Scope: 9 indium vacancies in crystals that contain phosphorus. Quantities: outward shift of the neighbours, maximum shift of a host atom and defect formation energy. Method: SevenNet-l3i5, run in SevenNet 0.13.0.

| crystal | crystal structure | defect | mean outward shift of neighbours (Å) | max. shift of a host atom (Å) | defect formation energy (eV) |
|---|---|---|---|---|---|
| Al3In3Sb4P2 | P3m1 | In vacancy (next to 3 P and 1 Sb), cell of 35 atoms | −0.13 | 0.296 | 2.267 |
| In5AsP4 | R3m | In vacancy (site 5 of 5), cell of 29 atoms | −0.21 | 0.325 | 2.755 |
| In3AsP2 | P3m1 | In vacancy (next to 1 As and 3 P), cell of 23 atoms | −0.22 | 0.283 | 2.514 |
| AlIn2P3 | P3m1 | In vacancy (site 2 of 2), cell of 23 atoms | −0.24 | 0.267 | 2.957 |
| Ga5In2P7 | Imm2 | In vacancy, cell of 27 atoms | −0.25 | 0.306 | 2.803 |
| In8As7P | I-42m | In vacancy (next to 3 As and 1 P), cell of 31 atoms | −0.29 | 0.347 | 1.892 |
| In6SbP5 | Cm | In vacancy (site 2 of 6), cell of 35 atoms | −0.29 | 0.440 | 1.510 |
| In3As2P | P3m1 | In vacancy (next to 3 As and 1 P), cell of 23 atoms | −0.30 | 0.309 | 2.130 |
| In4SbP3 | P-43m | In vacancy, cell of 31 atoms | −0.63 | 1.992 | 1.893 |

The maximum shift of a host atom and the defect formation energy tend to move in opposite directions. Where the maximum shift of a host atom is larger, the defect formation energy is mostly lower. The In vacancy in In5AsP4 departs from the tendency relative to the In vacancy in Al3In3Sb4P2: a larger maximum shift of a host atom (0.325 Å against 0.296 Å) with a higher defect formation energy (2.755 eV against 2.267 eV). Mean maximum shift of a host atom: 0.909 Å for the 3 crystals that contain antimony, 0.306 Å for the rest. The In vacancy in Ga5In2P7 and the In vacancy in In3As2P have nearly the same maximum shift of a host atom (0.306 Å and 0.309 Å) but clearly different defect formation energies (2.803 eV and 2.130 eV). The maximum shift of a host atom ranges from 0.267 Å for the In vacancy in AlIn2P3 to 1.992 Å for the In vacancy in In4SbP3.

Each defect is neutral, and its energy is taken with respect to the pure elements as the source or sink of atoms.